Calculations with PET-OMAD-S in UPET gave the Poisson's ratio, shear modulus, entropy at 298 K and heat capacity at 300 K of the 13 crystals of space group R-3m that contain tellurium listed here.

```
crystal   Poisson's ratio  shear modulus (GPa)  entropy at 298 K (J/(K·mol of atoms))  isobaric heat capacity at 300 K (J/(K·mol of atoms))
LiYTe2              0.202                   22                                     40                                                  24.7
LiSbTe2             0.208                   22                                     44                                                  25.6
AgSbTe2             0.323                   22                                     49                                                  26.3
AgInTe2             0.336                   20                                     50                                                  25.6
YTlTe2              0.259                   20                                     50                                                  25.2
AgBiTe2             0.339                   18                                     52                                                  25.9
KYTe2               0.245                   18                                     44                                                  25.0
TlSbTe2             0.276                   18                                     53                                                  25.8
TlBiTe2             0.266                   18                                     55                                                  25.5
CsYTe2              0.253                   17                                     48                                                  25.0
CdPb3Te4            0.330                   16                                     54                                                  25.8
NaSbTe2             0.273                   16                                     48                                                  25.6
KLaTe2              0.314                   11                                     50                                                  25.2
```

Of all entries, the heat capacity at 300 K of AgSbTe2 was highest (26.3 J/(K·mol of atoms)), and that of LiYTe2 was lowest (24.7 J/(K·mol of atoms)). Crystals with a higher heat capacity at 300 K mostly had a higher Poisson's ratio as well. Against this tendency, the Poisson's ratio of LiSbTe2 (0.208) was lower than that of KLaTe2 (0.314), even though its heat capacity at 300 K was higher (25.6 J/(K·mol of atoms) against 25.2 J/(K·mol of atoms)). Of the entries, 4 contain yttrium. Their mean heat capacity at 300 K was 25.0 J/(K·mol of atoms), compared with 25.7 J/(K·mol of atoms) for the others.